Crystals that contain tin compared by density and volume per atom

Using MACE with MACE-MPA-0, density and volume per atom were calculated for 19 crystals that contain tin. The table gives the results.

<table>
<tr><th>crystal</th><th>density (g/cm³)</th><th>volume per atom (Å³)</th></tr>
<tr><td>Ge3Sn4C (Amm2)</td><td>5.678</td><td>25.8</td></tr>
<tr><td>MgSnO3 (R3m)</td><td>4.625</td><td>13.7</td></tr>
<tr><td>Ti3SnO8 (R-3)</td><td>5.270</td><td>10.2</td></tr>
<tr><td>Si5Sn (I-4m2)</td><td>3.157</td><td>22.7</td></tr>
<tr><td>Sn3SeS2 (I4/mmm)</td><td>5.304</td><td>26.0</td></tr>
<tr><td>FeSn (P6/mmm)</td><td>8.115</td><td>17.9</td></tr>
<tr><td>Cu2Ag3AuSn2 (Amm2)</td><td>10.231</td><td>18.0</td></tr>
<tr><td>CdSnPb (Fmmm)</td><td>8.598</td><td>28.2</td></tr>
<tr><td>MgSnSb2 (R3m)</td><td>4.609</td><td>34.8</td></tr>
<tr><td>CdSnO2 (Pm)</td><td>6.288</td><td>17.4</td></tr>
<tr><td>Sn2TeSe (P-6m2)</td><td>6.036</td><td>30.5</td></tr>
<tr><td>BaSrZrSnO6 (P4_2/mmc)</td><td>6.004</td><td>14.7</td></tr>
<tr><td>Fe13Sn3 (Pm-3m)</td><td>8.465</td><td>13.3</td></tr>
<tr><td>Zr3SnPb2O9 (P-3m1)</td><td>7.008</td><td>15.0</td></tr>
<tr><td>CuAgSn (I4/mmm)</td><td>8.502</td><td>18.9</td></tr>
<tr><td>BaHf2SnO6 (Amm2)</td><td>7.957</td><td>14.8</td></tr>
<tr><td>CuAuSi4Sn4 (C2)</td><td>6.751</td><td>20.8</td></tr>
<tr><td>HfSnPb2O6 (Pmm2)</td><td>9.317</td><td>14.4</td></tr>
<tr><td>CdSn3S4 (R-3m)</td><td>5.163</td><td>24.0</td></tr>
</table>

At 10.231 g/cm³, the density of Cu2Ag3AuSn2 is the highest in the set, while Si5Sn sits at the bottom with 3.157 g/cm³. Within this set, the volume per atom cannot be read off from the density. Density is the mean atomic mass divided by the volume per atom. With mass in u and volume in Å³, multiplying by 1.6605 gives g/cm³.